Table of minimum optical phonon frequency, transverse speed of sound, formation energy and shear modulus: crystals that contain hafnium

We calculated the minimum optical phonon frequency, transverse speed of sound, formation energy and shear modulus of 8 crystals that contain hafnium with MACE-MPA-0 in MACE 0.3.16 and give the results in the table.

\begin{tabular}{lrrrrr}
\hline
crystal & structure & min. optical phonon at Γ (cm⁻¹) & transverse speed of sound (km/s) & formation energy (eV/atom) & shear modulus (GPa) \\
\hline
Hf2Ti2CN3 & Pmm2 & 116.5 & 4.156 & -1.6041 & 167.96 \\
Hf3V2N5 & Immm & 83.8 & 3.153 & -1.4870 & 108.07 \\
HfTi2CrN4 & Pmmm & 113.7 & 3.555 & -1.4433 & 101.92 \\
Sr2HfTiO6 & P4/mmm & -209.3 & 4.024 & -3.3948 & 101.23 \\
HfTaNi6 & P-6m2 & 84.9 & 2.741 & -0.4422 & 87.96 \\
MgHf2ZnO6 & R3 & 109.6 & 2.660 & -3.0470 & 53.80 \\
HfTi2SnO8 & P2 & 109.2 & 2.969 & -2.9518 & 49.00 \\
HfNiGe2 & Pmn2\_1 & 54.6 & 1.810 & -0.3665 & 32.03 \\
\hline
\end{tabular}

In most cases a crystal whose shear modulus is higher than another's also has a transverse speed of sound that is higher. This does not hold for Hf3V2N5 against Sr2HfTiO6. With 108.07 GPa its shear modulus is higher than the 101.23 GPa of Sr2HfTiO6, but its transverse speed of sound is lower: 3.153 km/s compared with 4.024 km/s.

The shear modulus ranges from 32.03 GPa for HfNiGe2 up to 167.96 GPa for Hf2Ti2CN3. Taking only the 3 crystals that contain nitrogen, the mean shear modulus comes to 125.98 GPa, against 64.80 GPa for the remaining ones. Imaginary phonon frequencies are listed here with a minus sign. So a negative number in the table means the structure cannot be stable in this form.